### Crystals of space group Fmm2 that contain tin compared by lattice parameter b, volume per atom and lattice parameter c

For 9 crystals of space group Fmm2 that contain tin, the lattice parameter b, volume per atom and lattice parameter c were calculated with PET-OMAD-S, using UPET 0.3.1, and the results are collected in the following table.

<table>
<tr><th>crystal</th><th>b (Å)</th><th>volume per atom (Å³)</th><th>c (Å)</th></tr>
<tr><td>Ag2AuSn3</td><td>9.7897</td><td>21.2</td><td>9.273</td></tr>
<tr><td>Si3Sn</td><td>9.6470</td><td>24.5</td><td>10.147</td></tr>
<tr><td>CuAg11Sn4</td><td>11.7302</td><td>17.8</td><td>10.274</td></tr>
<tr><td>SiGe2Sn</td><td>9.9007</td><td>26.2</td><td>10.297</td></tr>
<tr><td>Si2GeSn</td><td>9.7198</td><td>25.3</td><td>10.317</td></tr>
<tr><td>Ge3Sn</td><td>9.9780</td><td>27.1</td><td>10.481</td></tr>
<tr><td>Rb2SnI3Br3</td><td>11.1920</td><td>37.9</td><td>11.183</td></tr>
<tr><td>Si2Ge2Sn3Pb</td><td>8.6239</td><td>28.2</td><td>12.356</td></tr>
<tr><td>SiGe2Sn2Pb3</td><td>9.0005</td><td>31.8</td><td>12.607</td></tr>
</table>

Within this set, the largest lattice parameter c belongs to SiGe2Sn2Pb3 (12.607 Å), while the smallest lattice parameter c is found for Ag2AuSn3 (9.273 Å). In general, the volume per atom increases with the lattice parameter c, although the correspondence is not strict. One departure concerns CuAg11Sn4 and Ag2AuSn3. With a lattice parameter c of 10.274 Å, CuAg11Sn4 exceeds Ag2AuSn3 (9.273 Å), while its volume per atom, at 17.8 Å³, is smaller than that of Ag2AuSn3, at 21.2 Å³.